Computed distance to the site's neighbours, change in volume per atom and substitution energy of aluminium-doped crystals

This log entry collects the distance to the site's neighbours, change in volume per atom and substitution energy of 12 aluminium-doped crystals, calculated at the SevenNet-0+D3(BJ) level in SevenNet.

```
crystal,crystal structure,defect,mean distance to neighbours (Å),change in volume (%),substitution energy (eV)
ZrHfS4,P-3m1,"Al-doped, cell of 24 atoms",2.4493,-0.68,2.240
HfSeS,P3m1,"Al-doped, cell of 24 atoms",2.5214,-0.89,2.059
Sc2Si2O7,C2/m,"Al-doped, cell of 33 atoms",1.7559,1.67,1.790
TiO2,I4_1/amd,"Al-doped, +2.4% biaxial strain in the (001) plane, cell of 24 atoms",1.7753,-0.46,0.969
MgZnCl4,P-4m2,"Al-doped, cell of 24 atoms",2.1689,-1.00,0.680
Ga4TeSe3,P3m1,"Al-doped, cell of 32 atoms",2.5792,0.16,-0.014
Ga6AsP5,R3,"Al-doped, cell of 24 atoms",2.3527,0.03,-0.416
GaAgSe2,I-42d,"Al-doped, cell of 40 atoms",2.4055,-0.09,-0.600
Zn2CdHgS4,P3m1,"Al-doped, cell of 32 atoms",2.2996,0.26,-0.724
ZrSnS4,P3m1,"Al-doped, cell of 24 atoms",2.4607,-1.55,-1.089
CdCl2,R-3m,"Al-doped, cell of 36 atoms",2.3601,-0.96,-1.538
Si3Ge3N8,Imm2,"Al-doped, cell of 28 atoms",1.9681,-0.37,-1.592
```

Across these crystals, change in volume per atom and substitution energy do not follow each other in any evident way. At the top of the range sits Al-doped ZrHfS4, with a substitution energy of 2.240 eV. Al-doped Si3Ge3N8 is at the bottom with −1.592 eV.

For the defect energies, atoms are exchanged with the pure elements and the defects are neutral.